Computed mean nearest-neighbour distances across crystals that contain cadmium

For 13 crystals that contain cadmium, I calculated mean nearest-neighbour distances with rev-vdW-DF2 in VASP, and the table collects them. Mean atomic mass in the table comes from the formula, not from the calculations.

```
crystal	mean atomic mass (u)	mean nearest-neighbour distance (Å)
Cd4SnTe4S (R3m)	111.1	2.974
CdAg2GeTe4 (I-42m)	113.9	2.708
CdSn2O3 (Cmme)	66.3	2.201
Sc4CdTe7 (P-3m1)	98.8	2.899
CdSe (rock salt)	95.7	2.851
MgCdPb2O4 (P4mm)	76.9	2.190
MgCd2Sn3O6 (P4mm)	58.4	2.196
ZnCd2O3 (P4mm)	56.4	2.153
CdSiS2 (P-6m2)	51.2	2.373
ZnCdSeS (P-6m2)	72.2	2.475
CdSiTe2 (P-6m2)	98.9	2.706
CdGeCS (Pmm2)	57.3	2.132
CdSn3O4 (P3m1)	66.6	2.195
```

For CdGeCS the mean nearest-neighbour distance is 2.132 Å, the smallest in the set, whereas Cd4SnTe4S reaches 2.974 Å, the largest. There is a tendency for mean nearest-neighbour distance and mean atomic mass to rise together: where the mean nearest-neighbour distance is larger, the mean atomic mass is usually higher too. Not every crystal follows the trend. For CdSiS2 the mean nearest-neighbour distance is 2.373 Å, larger than the 2.190 Å of MgCdPb2O4, and still its mean atomic mass (51.2 u) is lower than that of MgCdPb2O4 (76.9 u).